Calculated formation energy, maximum atomic spin moment and volume per atom of crystals that contain fluorine

I calculated the formation energy, maximum atomic spin moment and volume per atom of 10 crystals that contain fluorine with PBE+U, using VASP 6.6.1, and collected the results in the table below. Note on the mean atomic mass: it is derived from the formula, not from the calculations.

```
crystal	formation energy (eV/atom)	max. spin moment of an atom (μB)	mean atomic mass (u)	volume per atom (Å³)
Mn3Sb4O6F6 (I-43m)	-2.32	4.66	45.36	16.4
MnInTl4F9 (Pmc2_1)	-2.41	4.67	77.22	18.5
Fe2AgSnF9 (C2/c)	-2.42	4.41	39.17	14.3
NaCr2Cu3F12 (Cmmm)	-2.43	2.94	30.31	12.8
CrCdAgF6 (P-31c)	-2.44	2.92	42.92	14.5
CsK2Co2F9 (P6_3/mmc)	-2.61	3.23	35.71	16.9
RbMnTlF6 (Imma)	-2.64	4.63	50.97	19.9
Rb2TlFeF6 (Fm-3m)	-2.73	4.41	54.51	19.7
CsK2CrF6 (Fm-3m)	-3.02	2.92	37.71	20.9
Cs6VSiF14 (Cmmm)	-3.25	0.98	51.93	21.0
```

The volume per atom ranges from 12.8 Å³ for NaCr2Cu3F12 up to 21.0 Å³ for Cs6VSiF14. As a rule, the volume per atom is smaller where the formation energy is higher, though not in every case.

Against this tendency, the volume per atom of Mn3Sb4O6F6 (16.4 Å³) is larger than that of NaCr2Cu3F12 (12.8 Å³), although Mn3Sb4O6F6 has a higher formation energy (-2.32 eV/atom against -2.43 eV/atom). For the 3 crystals that contain caesium, the volume per atom averages 19.6 Å³, against 16.6 Å³ for the remaining ones.